## On the densities of crystals that contain molybdenum

In this section we turn to 7 crystals that contain molybdenum, whose densities were calculated with PBEsol+D4 using GPAW and are set out in the table below. The mean atomic mass in the table is not a result of the calculations but follows directly from the chemical formula.

| crystal | density (g/cm³) | mean atomic mass (u) |
|---|---|---|
| MoS2 (P-3m1) | 5.45 | 53 |
| PtMo3 (Cu3Au type) | 13.46 | 121 |
| MoP (WC type) | 7.55 | 63 |
| PtMo (WC type) | 16.38 | 146 |
| Mo3Si (Pm-3n) | 9.24 | 79 |
| WMo (Cmmm) | 15.17 | 140 |
| MoTe2 (P6_3/mmc) | 8.39 | 117 |

- The highest density in the table belongs to PtMo and the lowest to MoS2, the two values being 16.38 g/cm³ and 5.45 g/cm³.
- A tendency can be seen between the two properties, in that a higher mean atomic mass usually comes with a higher density.
- Compare MoTe2 and Mo3Si. Although the mean atomic mass of MoTe2 is higher (117 u against 79 u), its density (8.39 g/cm³) is lower than the 9.24 g/cm³ of Mo3Si.
- The lower density of MoTe2 may seem surprising, given that its atoms are heavier than those of Mo3Si. The explanation lies wholly in the volume per atom, which is 23.2 Å³ for MoTe2 and only 14.2 Å³ for Mo3Si, and density is the mean atomic mass divided by this volume.